## Results for crystals with the wurtzite structure: lattice parameter c and elastic constant C11

The table lists the lattice parameter c and elastic constant C11 of 13 crystals with the wurtzite structure. All values were calculated with GFN1-xTB in tblite.

```
crystal   c (Å)  C11 (GPa)
BN       4.2079     905.13
BP       5.3362     360.80
BAs      5.4955     349.43
GeC      5.3957     317.38
BeSe     5.9797     187.95
BeTe     6.4492     172.73
SiGe     6.6475     133.30
AlP      6.4447     121.69
AlAs     6.4945     106.14
GeSn     7.0790      99.28
CuI      7.1957      77.80
CuCl     6.4029      75.18
CuBr     6.7517      65.70
```

The lattice parameter c and the elastic constant C11 tend to move in opposite directions. This holds for most entries. Compare SiGe with CuCl. SiGe has the larger lattice parameter c of the two, 6.6475 Å against 6.4029 Å. Its elastic constant C11 is still higher, 133.30 GPa against 75.18 GPa. This pair is an exception. The elastic constant C11 does not follow one direction in the series CuCl 75.18 GPa, CuBr 65.70 GPa, CuI 77.80 GPa. Only one element is replaced, each time by the next one down its group. BN has the highest elastic constant C11 of the table, 905.13 GPa. CuBr has the lowest, 65.70 GPa.